The table lists the maximum gap near the Fermi level and maximum atomic spin moment of 6 point defects in crystals that contain selenium, calculated with PBEsol in CP2K. These calculations start from structures relaxed with another method, r2SCAN.

| crystal | crystal structure | defect | max. gap near the Fermi level (eV) | max. spin moment of an atom (μB) |
|---|---|---|---|---|
| NaScSe2O6 | Pnma | Hf-doped, cell of 40 atoms | 2.83 | 0.52 |
| Al2CdSe4 | I-4 | Al vacancy (site 1 of 2), cell of 34 atoms | 0.35 | 0.45 |
| ZrPtSe2S2 | – | 12.5% I, sheet | 0.37 | 0.37 |
| TaCu3Se4 | P-43m | Cu-on-Ta antisite, cell of 32 atoms | 1.09 | 0.29 |
| ZrHfSe4 | – | Zr vacancy, sheet, cell of 23 atoms | 0.71 | 0.43 |
| RbLiSe | P4/nmm | Pt-doped, cell of 24 atoms | 0.55 | 0.50 |

No clear tendency links the maximum atomic spin moment of these crystals to their maximum gap near the Fermi level.